Listed are 14 films with (100) faces with their mean nearest-neighbour distance and surface energy, each calculated with MACE-MPA-0 in MACE 0.3.16.

| crystal | crystal structure | film | mean nearest-neighbour distance (Å) | surface energy (J/m²) |
|---|---|---|---|---|
| Ga2AsP(100) | Pmn2_1 | 7.9 Å | 2.378 | 0.63 |
| CdCoAs(100) | P4/nmm | 8.0 Å | 2.439 | 0.53 |
| ZrHfO4(100) | I-4m2 | 4.0 Å | 2.021 | 0.79 |
| TaW(100) | Cmmm | 6.5 Å | 2.723 | 3.36 |
| IrO2(100) | rutile | 13.5 Å | 1.974 | 1.76 |
| NiRuSi2(100) | P2_1 | 9.2 Å | 2.371 | 1.61 |
| TiGaSb(100) | Fdd2 | 5.3 Å | 2.676 | 0.61 |
| Fe2As(100) | P4/nmm | 3.6 Å | 2.461 | 1.12 |
| SrCaTi2O6(100) | I-42m | 10.8 Å | 1.994 | 0.84 |
| BaFeCoAs2(100) | I-4m2 | 7.8 Å | 2.514 | 0.91 |
| FeCo(100) | C2/m | 8.5 Å | 2.410 | 2.61 |
| AlGaInAs3(100) | Imm2 | 6.2 Å | 2.498 | 0.54 |
| SrZrO3(100) | Pnma | 11.8 Å | 2.138 | 1.07 |
| Hf4N3(100) | I4/mmm | 6.7 Å | 2.212 | 1.65 |

In this table, the surface energy and the mean nearest-neighbour distance show no clear connection. In the table, the largest mean nearest-neighbour distance belongs to TaW(100) (2.723 Å) and the smallest mean nearest-neighbour distance to IrO2(100) (1.974 Å).